What follows is a table of 10 films with (100) faces with their density of states near the Fermi level and work function, each value calculated with optB88-vdW in SIESTA. I should add that the structures used here had already been relaxed with PBEsol.

\begin{tabular}{lrrrr}
\hline
crystal & crystal structure & film & DOS within 0.2 eV of the Fermi level (states/eV per atom) & work function (eV) \\
\hline
BaSi(100) & Cmcm & 9.9 Å & 0.69 & 1.375 \\
Al6Co(100) & I4/mmm & 7.0 Å & 0.59 & 3.824 \\
TiNiGe2(100) & Pmn2\_1 & 7.7 Å & 0.61 & 4.301 \\
Ti2Ni2SiGe(100) & Pmn2\_1 & 3.7 Å & 0.88 & 4.331 \\
CoPd(100) & Pmmn & 7.9 Å & 1.10 & 4.491 \\
Al2CoNi(100) & P2\_1 & 13.7 Å & 0.64 & 4.495 \\
ZrFe2Si2(100) & I4/mmm & 7.6 Å & 0.86 & 4.498 \\
Nb2Te3(100) & C2/m & 18.6 Å & 0.57 & 4.677 \\
VIr3(100) & I4/mmm & 5.7 Å & 1.34 & 4.688 \\
VRuO4(100) & Cmmm & 6.5 Å & 0.46 & 5.303 \\
\hline
\end{tabular}

Between the work function and the density of states near the Fermi level I can see no clear relation in this table.